The table lists the outward shift of the neighbours, defect formation energy and maximum shift of a host atom of 8 point defects in crystals that contain tin, calculated with PBEsol in the unnamed plane-wave code.

\begin{tabular}{lrrrrr}
\hline
crystal & crystal structure & defect & mean outward shift of neighbours (Å) & defect formation energy (eV) & max. shift of a host atom (Å) \\
\hline
SnSiO4 & P2 & Sn vacancy (site 1 of 2), cell of 35 atoms & -0.3 & 8.3 & 0.983 \\
Ge3Sn & Fmm2 & Sn vacancy, cell of 31 atoms & -0.4 & 2.3 & 0.545 \\
Hf2SiSnO8 & I-4m2 & Hf vacancy (8-fold site), cell of 23 atoms & 0.3 & 17.7 & 0.408 \\
Ge3Sn3Te5S & P1 & S-on-Sn antisite (next to 2 S and 4 Te), cell of 24 atoms & 0.1 & 1.3 & 0.370 \\
SiSn5 & P-3m1 & Si-on-Sn antisite (site 2 of 5), cell of 36 atoms & -0.2 & -0.2 & 0.201 \\
Sn3Te2S & P-3m1 & Te-on-S antisite, cell of 24 atoms & 0.1 & 0.5 & 0.146 \\
CdCu2SnO4 & P312 & Cu vacancy, cell of 23 atoms & 0.1 & 1.0 & 0.145 \\
CoCu2SnS4 & I-42m & Co-on-Cu antisite, cell of 32 atoms & -0.1 & 0.4 & 0.113 \\
\hline
\end{tabular}

Crystals with a larger maximum shift of a host atom tend to have a higher defect formation energy as well. Compared with the Cu vacancy in CdCu2SnO4, the Si-on-Sn antisite in SiSn5 has a larger maximum shift of a host atom (0.201 Å against 0.145 Å) but a lower defect formation energy (−0.2 eV against 1.0 eV), contrary to the trend. Values of the defect formation energy lie between −0.2 eV, for the Si-on-Sn antisite in SiSn5, and 17.7 eV, for the Hf vacancy in Hf2SiSnO8. The 3 crystals that contain oxygen have a mean defect formation energy of 9.0 eV, compared with 0.9 eV for the others. The defects carry no charge, and their energies assume exchange of atoms with the pure elements.